**Computed elastic constant C33, maximum zone-centre phonon frequency without LO shift, density and longitudinal speed of sound for a set of crystals of space group I-42d**

This table gathers calculated values of the elastic constant C33, maximum zone-centre phonon frequency without LO shift, density and longitudinal speed of sound for 12 crystals of space group I-42d. All of them come from PBEsol calculations run in VASP 6.6.1.

```
crystal  C33 (GPa)  max. phonon at Γ, no LO shift (cm⁻¹)  density (g/cm³)  longitudinal speed of sound (km/s)
CuPN2        355.2                                979.99              5.4                                8.24
Al2CS        169.6                                762.34              2.7                                8.77
ZnGeN2       256.8                                743.47              6.1                                7.16
CuAsN2       237.0                                704.36              6.2                                6.46
CuSbN2       204.7                                604.15              6.7                                5.44
ZnBeS2       124.9                                569.37              3.5                                6.59
Al2AsP       117.5                                422.47              3.1                                6.66
Ga2SiS       103.5                                402.67              3.9                                5.47
CdSiAs2       86.7                                380.86              5.1                                4.66
GeSe2         35.4                                289.75              4.8                                2.64
CdGeAs2       80.0                                258.23              5.5                                4.23
GaAgSe2       71.3                                236.69              5.7                                3.86
```

As a broad tendency, the crystals with a higher maximum zone-centre phonon frequency without LO shift are also the ones with a higher elastic constant C33, though not in every case. The comparison between Al2CS and CuAsN2 departs from this pattern, since Al2CS has the higher maximum zone-centre phonon frequency without LO shift, 762.34 cm⁻¹ against 704.36 cm⁻¹, while its elastic constant C33 is lower, 169.6 GPa against 237.0 GPa.